Change in volume per atom and distance to the site's neighbours of aluminium-doped crystals that contain germanium

The values below are calculated with GFN1-xTB in tblite and cover the change in volume per atom and distance to the site's neighbours of 9 aluminium-doped crystals that contain germanium.

| crystal | crystal structure | defect | change in volume (%) | mean distance to neighbours (Å) |
|---|---|---|---|---|
| SiGe | Pm | Al-doped, cell of 24 atoms | 1.6 | 2.4674 |
| Si5Ge5SnC | Pm | Al-doped, cell of 24 atoms | 0.9 | 2.6014 |
| SiGe7 | P-43m | Al-doped, cell of 32 atoms | 0.8 | 2.5027 |
| SiGe2 | P3m1 | Al-doped, +4.5% biaxial strain in the (0001) plane, cell of 24 atoms | 0.8 | 2.5303 |
| Si4Ge5Sn | R3m | Al-doped, cell of 30 atoms | 0.7 | 2.5216 |
| Si9Ge7 | P3m1 | Al-doped, cell of 48 atoms | 0.6 | 2.4809 |
| SiGe3 | Cm | Al-doped, cell of 32 atoms | 0.6 | 2.4914 |
| Ge | P6_3/mmc | Al-doped, cell of 32 atoms | 0.4 | 2.5065 |
| Si3Ge3Sn2 | Cm | Al-doped, cell of 32 atoms | −1.1 | 2.4691 |

With 2.6014 Å, Al-doped Si5Ge5SnC tops the table in distance to the site's neighbours, and Al-doped SiGe comes last with 2.4674 Å. We find no clear connection between the distance to the site's neighbours and the change in volume per atom of these crystals. Although the distance to the site's neighbours of Al-doped SiGe (2.4674 Å) is close to that of Al-doped Si3Ge3Sn2 (2.4691 Å), the two differ clearly in change in volume per atom, with 1.6 % and −1.1 %.